Calculated formation energy and volume per atom of crystals of space group P6/mmm

For 16 crystals of space group P6/mmm, the formation energy and volume per atom were calculated with PBEsol, using VASP. The table collects the results.

```
crystal     formation energy (eV/atom)  volume per atom (Å³)
Si2Sn                            0.351                  19.5
Li2La                            0.134                  25.7
KZn9Co2                          0.096                  17.0
LiCdC12                          0.033                  12.1
CaMg2                           -0.047                  28.1
LiC6                            -0.055                   8.4
FeSn                            -0.064                  17.1
NiGe                            -0.282                  13.8
InNi3Sn2                        -0.306                  16.8
KAl9Co2                         -0.308                  17.4
BaTaIr6Si4                      -0.391                  16.1
CaHfPt10                        -0.404                  17.4
YNi4B                           -0.513                  12.0
BaScIr6Si4                      -0.693                  16.4
RbK3Se2                         -0.811                  39.8
YH2Cl                           -1.127                  16.3
```

The largest volume per atom belongs to RbK3Se2 (39.8 Å³), the smallest volume per atom to LiC6 (8.4 Å³). No clear connection between the volume per atom and the formation energy appears among these crystals. The 3 crystals that contain potassium have a mean volume per atom of 24.7 Å³, the others one of 16.9 Å³.